# Calculated ionisation energy, electron affinity and minimum direct gap, sheets that contain bromine

This data set holds 11 sheets that contain bromine with their ionisation energy, electron affinity and minimum direct gap, all calculated with HSE06@PBE using GPAW 26.7.0. All crystal structures came from an earlier relaxation with PBE+D3(BJ).

```
crystal              form  ionisation energy (eV)  electron affinity (eV)  minimum direct gap (eV)
YBr3             2 layers                     8.2                   2.990                     5.24
CaCdBr4          3 layers                     8.1                   3.850                     4.37
CdHgBr4      single layer                     7.8                   4.468                     3.31
BiBr3            2 layers                     7.6                   4.007                     3.65
LiBiBr4          2 layers                     7.5                   4.216                     3.52
SrPbI2Br2        2 layers                     7.1                   3.582                     3.77
SbBr3            2 layers                     7.1                   3.986                     3.13
Mg2SnBr6     single layer                     6.8                   3.150                     4.03
Re3Te2Se2Br      2 layers                     6.1                   4.762                     1.51
AuBr             3 layers                     5.8                   3.332                     2.48
Nb3Br8           2 layers                     4.3                   4.011                     0.32
```

YBr3 came out with the largest minimum direct gap (5.24 eV), while Nb3Br8 had the smallest (0.32 eV). In most pairs of crystals, the one with the higher ionisation energy also had the larger minimum direct gap. Not every pair followed it. CdHgBr4 had a higher ionisation energy than Mg2SnBr6 (7.8 eV against 6.8 eV), but a minimum direct gap of 3.31 eV, which was smaller than the 4.03 eV of Mg2SnBr6.